# Crystals that contain hafnium compared by mean nearest-neighbour distance and formation energy

Below are 9 crystals that contain hafnium. The mean nearest-neighbour distance and formation energy shown for them are PBEsol results from VASP. One column is different. The mean atomic mass comes from the formula, not from the calculations.

| crystal | structure | mean nearest-neighbour distance (Å) | mean atomic mass (u) | formation energy (eV/atom) |
|---|---|---|---|---|
| K4ZrHfF12 | C2 | 2.2077 | 36.3 | -3.4575 |
| Sr2HfTiO6 | P4/mmm | 2.1373 | 49.8 | -3.3650 |
| Hf4Cd3SnO12 | Im-3 | 2.1370 | 68.1 | -2.6075 |
| HfTi2Pb3O9 | Pmm2 | 2.0261 | 69.3 | -2.4901 |
| Hf2VC3 | P-3m1 | 2.2069 | 74.0 | -0.7892 |
| Hf3VC2N2 | R3m | 2.1938 | 79.8 | -1.3248 |
| Hf2Si3Ge5 | I-4m2 | 2.4479 | 80.4 | 0.3287 |
| Hf4C3N | R-3m | 2.2675 | 95.5 | -1.3127 |
| HfGaAu2 | Heusler | 2.8320 | 160.5 | -0.4375 |

In the table, HfGaAu2 has the largest mean nearest-neighbour distance. That value is 2.8320 Å. At the other end sits HfTi2Pb3O9, with 2.0261 Å. Put the mean atomic mass next to the mean nearest-neighbour distance. Where the mean atomic mass is higher, the mean nearest-neighbour distance is mostly larger as well. Compare HfTi2Pb3O9 with K4ZrHfF12. The mean atomic mass is 69.3 u for HfTi2Pb3O9 and 36.3 u for K4ZrHfF12. The mean nearest-neighbour distance is 2.0261 Å for HfTi2Pb3O9 and 2.2077 Å for K4ZrHfF12. So here the trend breaks, since the mean nearest-neighbour distance of HfTi2Pb3O9 is smaller.

One caveat: these calculations say nothing about whether each crystal can be made. Some are only known on paper.